# Worked example: surface energy and maximum atomic spin moment of films that contain boron

In this exercise we look at 6 films that contain boron. For each one, the surface energy and maximum atomic spin moment were calculated with PBE, using VASP 6.6.1.

\begin{tabular}{lrrrr}
\hline
crystal & crystal structure & film & surface energy (J/m²) & max. spin moment of an atom (μB) \\
\hline
CeB6(111) & Pm-3m & 11.9 Å & 1.5 & 0.7 \\
MgFeB4(11-20) & P6/mmm & 7.5 Å & 1.8 & 2.1 \\
Mg2MnB6(001) & C2/m & 6.2 Å & 1.8 & 2.6 \\
FeCoNi2B2(110) & Fmm2 & 7.3 Å & 2.4 & 2.7 \\
Mn2AlB2(100) & Cmmm & 7.2 Å & 3.1 & 2.7 \\
FeCoB(010) & Pbcm & 7.5 Å & 3.1 & 2.6 \\
\hline
\end{tabular}

As a rule, surface energy and maximum atomic spin moment move together in this table. A higher surface energy tends to come with a larger maximum atomic spin moment, though not in every case. Compare FeCoB(010) and FeCoNi2B2(110). FeCoB(010) has the higher surface energy, 3.1 J/m² against 2.4 J/m². But its maximum atomic spin moment, 2.6 μB, is smaller than the 2.7 μB of FeCoNi2B2(110).